### Properties of crystals that contain calcium: mean nearest-neighbour distances

In the following table, 15 crystals that contain calcium are compared by their mean nearest-neighbour distances, as calculated with MACE-MPA-0 in MACE. No calculation is involved in the mean atomic mass, which is obtained from the formula of each crystal.

\begin{tabular}{lrrr}
\hline
crystal & structure & mean nearest-neighbour distance (Å) & mean atomic mass (u) \\
\hline
CaGa2Si2O8 & P-3c1 & 1.7230 & 28.0 \\
CaNiBN & P4/nmm & 1.8411 & 30.9 \\
Ca3TiO5 & I4/mcm & 2.0881 & 27.6 \\
SrCaIrO4 & I4mm & 2.1004 & 54.8 \\
SrCaCu2O4 & P4/mmm & 2.1128 & 39.8 \\
Ca2Zn2SO3 & Pmm2 & 2.2284 & 36.4 \\
CaMgF4 & P4/mmm & 2.2505 & 23.4 \\
CaFe2Se4 & spinel & 2.5068 & 66.8 \\
Ca2Zn5Ni5 & P-3m1 & 2.5637 & 58.4 \\
Ca4SbPO & Amm2 & 2.6224 & 47.0 \\
BaCaMg4P4 & P2/m & 2.6852 & 39.9 \\
CaYPS & P4/mmm & 2.8329 & 48.0 \\
CaPd2 & cubic Laves & 2.8990 & 84.3 \\
Ca3SiSe & P3m1 & 2.9624 & 45.5 \\
Ca2Au2Pb & P4/mbm & 3.0165 & 136.3 \\
\hline
\end{tabular}

Among these crystals, Ca2Au2Pb shows the largest mean nearest-neighbour distance (3.0165 Å), while CaGa2Si2O8 shows the smallest (1.7230 Å). Crystals with a higher mean atomic mass generally have a larger mean nearest-neighbour distance as well.

Compared with Ca3SiSe, CaFe2Se4 has a higher mean atomic mass (66.8 u versus 45.5 u) but a smaller mean nearest-neighbour distance (2.5068 Å versus 2.9624 Å), contrary to the general pattern. SrCaIrO4 likewise departs from the trend. Its mean atomic mass (54.8 u) is higher than that of BaCaMg4P4 (39.9 u), while its mean nearest-neighbour distance, at 2.1004 Å, is smaller than the 2.6852 Å of BaCaMg4P4. With almost equal mean atomic mass values of 39.8 u and 39.9 u, SrCaCu2O4 and BaCaMg4P4 nevertheless show distinctly different mean nearest-neighbour distance values, 2.1128 Å and 2.6852 Å.